The following table gives calculated values of effective electron mass and band gap for 15 crystals of space group I-42m. The calculations were carried out in the unnamed code at the PBEsol level.

| crystal | electron mass (mₑ) | band gap (eV) |
|---|---|---|
| Zn2AlAgSe4 | 0.1 | 1.044 |
| Mg2ZnCdSe4 | 0.1 | 1.589 |
| Mg2AlAgTe4 | 0.1 | 1.663 |
| Mg2AlAgSe4 | 0.2 | 1.733 |
| ScAl2BiO6 | 0.3 | 2.651 |
| LaGa2BiO6 | 0.4 | 2.426 |
| BaLi2GeSe4 | 0.4 | 1.197 |
| KNa2AsO4 | 0.4 | 3.634 |
| VAg3O4 | 0.6 | 0.350 |
| SrCaZr2O6 | 0.9 | 3.782 |
| BaCaZr2O6 | 1.0 | 3.731 |
| LaLuY2O6 | 1.0 | 2.829 |
| LaScAl2O6 | 1.3 | 3.098 |
| SrTiAl2O6 | 1.3 | 1.428 |
| LaAl2FeO6 | 2.0 | 0.576 |

The band gap of SrCaZr2O6, 3.782 eV, is the largest in the set, whereas that of VAg3O4, 0.350 eV, is the smallest. Sorting the crystals by band gap does not bring their effective electron mass into any recognizable order. It is known that PBEsol usually gives band gaps smaller than those found in measurements.